# Mean nearest-neighbour distance and in-plane Young's modulus across sheets that contain germanium, computed values

This report covers 8 sheets that contain germanium. Their mean nearest-neighbour distance and in-plane Young's modulus were obtained from PET-OMAD-S calculations carried out with UPET 0.3.1.

```
crystal	mean nearest-neighbour distance (Å)	in-plane Young's modulus (N/m)
Ge2BrN	2.165	76.40
GeS	2.371	31.57
GeSnS2	2.459	29.69
GeSnSe2	2.600	32.86
GeBi2S4	2.687	64.28
GeSnTeSe	2.691	32.32
Ge2Bi2S5	2.694	99.98
GeSnTe2	2.805	30.82
```

We looked for a trend between the in-plane Young's modulus and the mean nearest-neighbour distance here and found none worth stating. The mean in-plane Young's modulus is 31.42 N/m among the 4 crystals that contain tin and 68.06 N/m among the rest. The highest in-plane Young's modulus belongs to Ge2Bi2S5 (99.98 N/m), the lowest in-plane Young's modulus to GeSnS2 (29.69 N/m).